**Table of formation energy and lattice parameter a for crystals with the rock-salt structure**

I calculated formation energy and lattice parameter a for 15 crystals with the rock-salt structure with PET-OMAD-S, using UPET 0.3.1. The results are collected in the table below.

| crystal | formation energy (eV/atom) | a (Å) |
|---|---|---|
| SrS | −2.208 | 5.9696 |
| YP | −1.687 | 5.6028 |
| LuSe | −1.492 | 5.6067 |
| YTe | −1.402 | 6.0694 |
| HfC | −1.011 | 4.6103 |
| NbP | −0.677 | 5.0316 |
| GeS | −0.280 | 5.3404 |
| GeSe | −0.243 | 5.5612 |
| ScC | −0.219 | 4.6320 |
| GaP | −0.062 | 5.0889 |
| RuSi | −0.029 | 4.8172 |
| InSb | 0.005 | 6.0323 |
| AsTe | 0.055 | 5.8435 |
| SiC | 0.386 | 4.0367 |
| SiPb | 0.489 | 5.7752 |

The largest value of formation energy in this set, 0.489 eV/atom, is that of SiPb. The smallest, −2.208 eV/atom, is that of SrS. Comparing the formation energy with the lattice parameter a, I find no consistent pattern.